# Crystals that contain arsenic: volume per atom, density and band gap

I used VASP 6.6.1 with HSE06 to calculate the volume per atom, density and band gap of 11 crystals that contain arsenic, and the table lists the results. The mean atomic mass in the table is not a result of the calculations but follows from the chemical formula.

```
crystal	volume per atom (Å³)	mean atomic mass (u)	density (g/cm³)	band gap (eV)
AlGa2As2P (Imm2)	22.00	57.9	4.369	2.1
ZnSiAsP (P-4)	20.27	49.8	4.082	1.9
Al2Ga3As5 (Imm2)	22.88	63.8	4.629	1.9
ZnSiAs2 (I-42d)	21.59	60.8	4.679	1.8
AlGa2InAs4 (Amm2)	24.13	72.6	4.998	1.2
B2SbAs (P3m1)	15.71	54.6	5.770	1.2
Mg2AsP7 (P1)	19.99	34.0	2.828	1.1
Mg2Ge2Sb3As (C2)	29.48	79.3	4.464	1.0
B4As3N (P-43m)	11.38	35.3	5.145	1.0
Ba2AuAs (Heusler)	31.88	136.6	7.116	0.9
MgAs3P (Pc)	22.37	56.0	4.158	0.7
```

A larger volume per atom usually goes together with a higher mean atomic mass in this table. The tendency does not hold for MgAs3P and ZnSiAs2. The volume per atom is 22.37 Å³ for MgAs3P and 21.59 Å³ for ZnSiAs2, so it is larger for MgAs3P, whereas the mean atomic mass of MgAs3P (56.0 u) is lower than that of ZnSiAs2 (60.8 u).